We have now calculated the lattice parameter a, density and formation energy for 7 crystals of space group P-3m1 that contain tellurium, using PBE+D3(BJ) in the unnamed code, and the results are collected in the table. The mean atomic mass in the table follows from the formula alone, so no calculation was needed for it.

```json
[
  {"crystal": "W2TeSe3", "a (Å)": 3.33, "density (g/cm³)": 9.7, "formation energy (eV/atom)": -0.42, "mean atomic mass (u)": 122.03},
  {"crystal": "Bi3Te2O", "a (Å)": 4.08, "density (g/cm³)": 9.0, "formation energy (eV/atom)": -0.32, "mean atomic mass (u)": 149.69},
  {"crystal": "Bi3Te2Se", "a (Å)": 4.36, "density (g/cm³)": 8.3, "formation energy (eV/atom)": -0.23, "mean atomic mass (u)": 160.19},
  {"crystal": "Bi3Te2S", "a (Å)": 4.32, "density (g/cm³)": 8.1, "formation energy (eV/atom)": -0.23, "mean atomic mass (u)": 152.37},
  {"crystal": "ZrHf2VTe8", "a (Å)": 3.83, "density (g/cm³)": 7.7, "formation energy (eV/atom)": -0.69, "mean atomic mass (u)": 126.66},
  {"crystal": "Zr2Te3Se", "a (Å)": 3.82, "density (g/cm³)": 6.4, "formation energy (eV/atom)": -0.88, "mean atomic mass (u)": 107.37},
  {"crystal": "Ti3Te2Se4", "a (Å)": 3.54, "density (g/cm³)": 6.0, "formation energy (eV/atom)": -0.98, "mean atomic mass (u)": 79.41}
]
```

On the whole, the mean atomic mass follows the lattice parameter a upward, although some crystals may not fit the trend. A case that breaks the pattern is Zr2Te3Se next to W2TeSe3. Its lattice parameter a is larger, 3.82 Å compared with 3.33 Å, and still its mean atomic mass is lower, 107.37 u compared with 122.03 u. For Bi3Te2O 4.08 Å, Bi3Te2S 4.32 Å, Bi3Te2Se 4.36 Å, with one element swapped for the next one down the group, the lattice parameter a increases step by step. Averaged over the 3 crystals that contain bismuth, the lattice parameter a is 4.25 Å. The other crystals average 3.63 Å. At the top end of the lattice parameter a column is Bi3Te2Se (4.36 Å), and at the bottom end is W2TeSe3 (3.33 Å).